We calculated the Fermi velocity and mean nearest-neighbour distance of 17 crystals of two elements with HISS. The calculations were run in the unnamed code. The results are in the table. The mean atomic mass is not a calculated result. It follows from the formula.

| crystal | structure | mean Fermi velocity (×10⁵ m/s) | mean nearest-neighbour distance (Å) | mean atomic mass (u) |
|---|---|---|---|---|
| YTe | WC type | 3.296 | 3.1067 | 108.25 |
| InSb | R-3m | 10.894 | 3.0218 | 118.29 |
| AgAu3 | I4/mmm | 15.562 | 2.9038 | 174.69 |
| TaAu3 | P4/mmm | 8.054 | 2.8787 | 192.96 |
| TiTe | WC type | 2.757 | 2.7586 | 87.73 |
| AgPd3 | I4/mmm | 5.072 | 2.7498 | 106.78 |
| HgS | rock salt | 4.732 | 2.7433 | 116.33 |
| BaSi2 | CdI2 type | 6.580 | 2.7259 | 64.50 |
| CuAu2 | I4/mmm | 14.772 | 2.7148 | 152.50 |
| PtRu2 | Immm | 6.565 | 2.6026 | 132.41 |
| Cu2Ir | CdI2 type | 5.409 | 2.5763 | 106.44 |
| Cu2Ru | CdI2 type | 7.008 | 2.5751 | 76.05 |
| Cu2Rh | CdI2 type | 9.349 | 2.5693 | 76.67 |
| Lu2C | R-3m | 2.042 | 2.4157 | 120.65 |
| CoGe2 | fluorite | 8.653 | 2.3935 | 68.06 |
| CoSi2 | fluorite | 10.450 | 2.2805 | 38.37 |
| ZrN | rock salt | 12.167 | 2.2774 | 52.62 |

In this table, the Fermi velocity and the mean nearest-neighbour distance do not seem to be related. The 3 crystals that contain gold have a mean Fermi velocity of 12.796 ×10⁵ m/s. For the rest, the mean is 6.784 ×10⁵ m/s.